The elastic constant C12 and formation energy shown here for 18 crystals that contain niobium were obtained by calculation, with PBEsol as the method and the unnamed code as the program.

| crystal | structure | C12 (GPa) | formation energy (eV/atom) |
|---|---|---|---|
| NbAl | P4/mmm | 43 | −0.2814 |
| NbAl3Ni2 | P4/mmm | 104 | −0.5617 |
| TiNbC2 | I4_1/amd | 111 | −0.8199 |
| NbSiC2 | R3m | 117 | 0.1268 |
| TaNbAg2O6 | R-3 | 129 | −1.9464 |
| TiNb2GeC4 | P3m1 | 136 | 0.1430 |
| Ti3NbGe2 | I4mm | 147 | −0.6249 |
| Nb2Fe3Mo | R-3m | 164 | −0.1068 |
| Nb5W2 | I4/mmm | 165 | −0.0286 |
| TaNb3C4 | R-3m | 167 | −0.6494 |
| Ta4NbC4 | I4/m | 167 | −0.7022 |
| Nb3Mo3C2N4 | P-3m1 | 188 | −0.5350 |
| NbPt3 | P6_3/mmc | 197 | −0.6728 |
| Nb2RuC | P6_3/mmc | 202 | −0.3716 |
| NbCu2Ir | P4/mmm | 232 | −0.0203 |
| NbPd | P4/nmm | 248 | −0.2912 |
| TaNbC2 | P4/mmm | 249 | −0.6631 |
| Ta2Nb3CN4 | I4/mmm | 349 | −1.0316 |

The formation energy and the elastic constant C12 do not appear to be connected in any evident way here.